# Computed values for crystals that contain chlorine: elastic constant C12 and band gap

The table below gives the elastic constant C12 and band gap of 13 crystals that contain chlorine, calculated with PBE+D3(BJ) in CP2K. The mean atomic mass is not a calculated result but follows from the formula.

| crystal | structure | mean atomic mass (u) | C12 (GPa) | band gap (eV) |
|---|---|---|---|---|
| Cd2SbCl | R3m | 95.5 | 40.91 | 0.000 |
| Cd2BiCl | R3m | 117.3 | 41.92 | 0.000 |
| Cd2AsCl | R3m | 83.8 | 43.95 | 0.000 |
| KCl | rock salt | 37.3 | 5.06 | 5.166 |
| CsRbCl2 | P4/mmm | 72.3 | 15.22 | 4.899 |
| RbCl | rock salt | 60.5 | 4.59 | 4.887 |
| Hg2AsCl | P3m1 | 127.9 | 42.95 | 0.000 |
| CsPbCl3 | cubic perovskite | 89.3 | 7.57 | 1.969 |
| CdGeCl6 | R3 | 49.7 | 20.82 | 2.256 |
| Cd2PCl | R3m | 72.8 | 47.50 | 0.000 |
| LiCl | rock salt | 21.2 | 19.28 | 6.651 |
| LiCl | wurtzite | 21.2 | 23.08 | 5.996 |
| Cd2AsCl | P3m1 | 83.8 | 46.27 | 0.000 |

The values of elastic constant C12 span the interval between RbCl, with 4.59 GPa, and Cd2PCl, with 47.50 GPa. On the whole, a larger band gap goes with a lower elastic constant C12.

LiCl (rock salt) is an exception: its band gap is larger than that of RbCl (6.651 eV against 4.887 eV), yet its elastic constant C12 is higher (19.28 GPa against 4.59 GPa). Averaged over the 6 crystals that contain cadmium, the elastic constant C12 is 40.23 GPa. For the others the mean is 16.82 GPa. Replacing one element by the next in its group does not move the elastic constant C12 consistently one way: Cd2PCl 47.50 GPa, Cd2AsCl (R3m) 43.95 GPa, Cd2SbCl 40.91 GPa, Cd2BiCl 41.92 GPa.